Table of mean nearest-neighbour distance and density for crystals that contain tungsten

The values of mean nearest-neighbour distance and density in this table are calculated, not measured. They come from PBEsol runs in GPAW for 10 crystals that contain tungsten. Unlike the other columns, the mean atomic mass follows directly from the formula.

```
crystal           mean nearest-neighbour distance (Å)  mean atomic mass (u)  density (g/cm³)
LaYAg2W4O16 (C2)                                 1.91                  59.8              7.6
VWN (P4/nmm)                                     2.10                  82.9             12.6
TiTa2W2C5 (C2/m)                                 2.14                  83.8             13.3
Hf3Ti2WN6 (C2/m)                                 2.17                  74.9             11.8
ZrW4C5 (P-6m2)                                   2.19                  88.7             13.7
TaWCN (Pmm2)                                     2.20                  97.7             15.5
WAs (I4_1md)                                     2.55                 129.4             13.4
Ta2W2Te6SeS (Pm)                                 2.67                 133.9              9.3
WMoGe4 (Cmme)                                    2.67                  95.1             10.6
ZrTaW (Imma)                                     2.84                 152.0             13.4
```

- In this table, the mean atomic mass tends to be higher where the mean nearest-neighbour distance is larger.
- WMoGe4 has a larger mean nearest-neighbour distance than WAs, at 2.67 Å against 2.55 Å. Yet its mean atomic mass is lower, at 95.1 u against 129.4 u.
- The mean nearest-neighbour distance ranges from 1.91 Å for LaYAg2W4O16 to 2.84 Å for ZrTaW.